Outward shift of the neighbours, defect formation energy and maximum shift of a host atom of oxygen vacancies

This table covers outward shift of the neighbours, defect formation energy and maximum shift of a host atom for 11 oxygen vacancies. The numbers come from calculations. They were run in VASP with PBEsol.

| crystal | crystal structure | defect | mean outward shift of neighbours (Å) | defect formation energy (eV) | max. shift of a host atom (Å) |
|---|---|---|---|---|---|
| Zr2HfTiO8 | Cmm2 | O vacancy (site 4 of 4), cell of 23 atoms | 0.12 | 6.400 | 0.1 |
| Mg4ZrTiO8 | C2/m | O vacancy (next to 3 Mg and 1 Ti), cell of 27 atoms | 0.01 | 6.343 | 0.1 |
| Ba2TiNbO6 | P4/mmm | O vacancy (next to 1 Nb and 1 Ti), cell of 29 atoms | 0.05 | 6.264 | 0.1 |
| Si3GeO8 | Cmmm | O vacancy (site 2 of 3), cell of 23 atoms | -0.07 | 5.396 | 0.4 |
| BaSrTiO4 | I4mm | O vacancy (site 1 of 3), cell of 34 atoms | 0.19 | 5.308 | 0.2 |
| MgH4C4O4 | C2 | O vacancy (site 1 of 2), cell of 25 atoms | -0.13 | 4.961 | 0.7 |
| TaNbO5 | Pm | O vacancy (next to 2 Nb), cell of 27 atoms | 0.09 | 4.933 | 0.2 |
| Li2MgMn3O8 | R-3m | O vacancy (next to 1 Li and 3 Mn), cell of 27 atoms | 0.29 | 3.998 | 1.0 |
| MgZn4CdO6 | P3m1 | O vacancy (site 3 of 6), cell of 35 atoms | -0.21 | 3.887 | 0.3 |
| CsP2H5O8 | P-1 | O vacancy (site 7 of 8), cell of 31 atoms | -1.08 | 3.719 | 1.1 |
| In2CdO4 | spinel | O vacancy, cell of 27 atoms | -0.08 | 3.699 | 0.3 |

A larger maximum shift of a host atom mostly goes with a lower defect formation energy. The link is not strict. The O vacancy in Si3GeO8 and the O vacancy in TaNbO5 break this trend. The O vacancy in Si3GeO8 has the larger maximum shift of a host atom of the two, 0.4 Å against 0.2 Å. Yet its defect formation energy is higher: 5.396 eV against 4.933 eV. Group the crystals by whether they contain titanium. The 4 that do average 0.1 Å in maximum shift of a host atom. The others average 0.6 Å.